# Table of crystals that contain aluminium with formation energy, band gap and volume per atom

Below are formation energy, band gap and volume per atom for 15 crystals that contain aluminium. All numbers come from our own PBE calculations in Quantum ESPRESSO.

| crystal | formation energy (eV/atom) | band gap (eV) | volume per atom (Å³) |
|---|---|---|---|
| CaHfAl2O6 (P4/mmm) | -2.886 | 2.275 | 9.992 |
| Ti4AlN3 (P6_3/mmc) | -1.489 | 0.000 | 11.380 |
| AlGa2In3Cu6O12 (P-31m) | -1.275 | 0.488 | 12.550 |
| Y2AlN3 (P-3m1) | -1.358 | 0.520 | 12.658 |
| NbAlN (P4/nmm) | -0.579 | 0.000 | 13.219 |
| Al2GaAsN2 (P3m1) | -0.425 | 0.000 | 14.598 |
| Hf6AlSiC4 (P-6m2) | -0.871 | 0.000 | 15.032 |
| TiTaAl6 (Cmmm) | -0.371 | 0.000 | 15.920 |
| AlSbO4 (P3_121) | -1.845 | 2.710 | 16.370 |
| AlBiO4 (P3_121) | -1.480 | 1.248 | 16.664 |
| Al12AgAu3 (Im-3m) | -0.082 | 0.000 | 16.699 |
| Al2AsP (Pmmm) | -0.271 | 0.000 | 17.506 |
| AlGa3As2P2 (Amm2) | -0.421 | 1.025 | 22.215 |
| Al3GaSb2As2 (Amm2) | -0.278 | 0.396 | 26.741 |
| AlIn3As4 (R3m) | -0.282 | 0.000 | 27.998 |

The volume per atom is largest for AlIn3As4 (27.998 Å³) and smallest for CaHfAl2O6 (9.992 Å³). The table shows the formation energy mostly following the volume per atom: larger volume per atom, higher formation energy. Compare AlSbO4 with AlGa2In3Cu6O12: the volume per atom of AlSbO4 is larger (16.370 Å³ against 12.550 Å³), and still its formation energy is lower, at -1.845 eV/atom against -1.275 eV/atom. The 5 crystals that contain arsenic have a mean volume per atom of 21.812 Å³. The others average 14.048 Å³.

Band gaps from PBE are usually smaller than measured ones. Some of these crystals exist only on paper, and calculations like these do not show which of them can be made.